### Computed volume per atom, shear modulus and density for crystals of space group P4/mmm

Here are 16 crystals of space group P4/mmm, each with its volume per atom, shear modulus and density as calculated with PBEsol in VASP 6.6.1.

```
crystal     volume per atom (Å³)  shear modulus (GPa)  density (g/cm³)
TiNbH4                     7.329                 56.8              5.5
TiRuCN                     9.651                112.3              7.5
CoNi                      10.378                120.3              9.4
Al4CoPtRu2                12.967                110.3              9.0
TiNbRu6                   14.023                130.2             11.1
Hf2NiRu                   15.964                 68.6             13.4
CaMg2PN                   16.359                 70.4              2.7
Zr3Pd5                    17.131                 49.4              9.8
Sc2AgRh                   17.657                 40.8              7.1
K4HF3                     19.253                 16.3              2.3
WS2O                      20.611                 62.4              5.3
YAlAs2                    21.768                 39.2              5.1
AgPb                      22.866                  7.5             11.4
Mg4SiSn                   23.223                 33.8              2.9
MgPbSe2                   25.007                 32.6              6.5
Ba2SO                     26.951                 30.3              5.0
```

On the whole, the volume per atom drops as the shear modulus rises, though not in every case. Compare TiNbRu6 and TiNbH4. The shear modulus is 130.2 GPa for TiNbRu6 and 56.8 GPa for TiNbH4, so TiNbRu6 has the higher shear modulus. Still, its volume per atom of 14.023 Å³ is larger than the 7.329 Å³ of TiNbH4.